# Maximum atomic spin moment and formation energy of crystals of space group P3m1 from calculation

For 10 crystals of space group P3m1, we calculated the maximum atomic spin moment and formation energy with PBE, using GPAW. The results are given below. The column of mean atomic mass is determined by the formula, not by the calculations. Some of these crystals exist only on paper, and calculations of this kind cannot show whether all of them can be made.

| crystal | max. spin moment of an atom (μB) | mean atomic mass (u) | formation energy (eV/atom) |
|---|---|---|---|
| MnCd4S5 | 4.2 | 66.49 | −0.624 |
| MnCoTeSe | 3.7 | 80.11 | −0.097 |
| MnRhBiAs | 3.6 | 110.44 | −0.072 |
| Fe2Co3Ni | 2.5 | 57.86 | 0.040 |
| CoCuPd | 1.8 | 76.30 | 0.092 |
| Co8RhRu | 1.8 | 67.54 | 0.071 |
| Co3IrRu3 | 1.8 | 96.03 | 0.082 |
| CoRh | 1.8 | 80.92 | 0.068 |
| CoRh7Ru6 | 1.5 | 98.98 | 0.033 |
| AlInCo2Cu2 | 1.5 | 64.46 | 0.227 |

Crystals that contain manganese, 3 in number, have a mean maximum atomic spin moment of 3.8 μB, whereas the others have one of 1.8 μB. Crystals with a larger maximum atomic spin moment tend to have a lower formation energy. CoCuPd departs from this trend. Its maximum atomic spin moment is larger than that of CoRh7Ru6 (1.8 μB against 1.5 μB), yet its formation energy is higher (0.092 eV/atom against 0.033 eV/atom).